These are my RPBE results from Quantum ESPRESSO for 7 sheets that contain tellurium, listing the mean nearest-neighbour distance and band gap of each.

| crystal | mean nearest-neighbour distance (Å) | band gap (eV) |
|---|---|---|
| PbTeS | 2.95 | 0.00 |
| InTe | 2.89 | 1.20 |
| SnTeS | 2.77 | 0.00 |
| WMoTe4 | 2.76 | 0.98 |
| MoTe2 | 2.76 | 1.01 |
| WTeS | 2.55 | 0.21 |
| VTeS | 2.50 | 0.00 |

For these entries the mean nearest-neighbour distance and the band gap look unrelated, at least without a clear trend one way or the other. Taking only the 4 crystals that contain sulfur, the average band gap is 0.05 eV. The remaining crystals average 1.06 eV.